Volume per atom and elastic constant C11 of crystals of space group P4/mmm

The following values of volume per atom and elastic constant C11 were obtained by calculation for 17 crystals of space group P4/mmm. All calculations used PET-MAD-S 1.6 as implemented in UPET.

```
crystal     volume per atom (Å³)  C11 (GPa)
W3MoSe12                    29.3      175.8
AlTlBi2                     28.5       37.3
NaCuI2                      27.5       53.9
W3MoS12                     25.3      240.3
Sc2AlGaSb4                  25.1      100.0
AlTlAs2                     22.5       86.3
BaSrLi2Cl6                  22.3       75.0
LaPt2Sn                     21.4      126.6
Lu6ZnPbC2                   20.9      190.7
GaAs                        19.8      121.9
MgHgS2                      19.7      126.7
ZrHfSi2                     19.1      187.5
LaCd2Ru2B                   18.2      240.7
Ta2Al5Cu                    15.3      267.1
Ti2RuMo                     15.2      298.8
ZnPt                        14.2      292.9
W3MoO12                     13.7      566.5
```

The elastic constant C11 ranges from 37.3 GPa for AlTlBi2 to 566.5 GPa for W3MoO12. A higher elastic constant C11 mostly goes together with a smaller volume per atom in this table. An exception is found in W3MoSe12 and BaSrLi2Cl6: the elastic constant C11 of W3MoSe12 is higher (175.8 GPa against 75.0 GPa), but its volume per atom of 29.3 Å³ is larger than the 22.3 Å³ of BaSrLi2Cl6.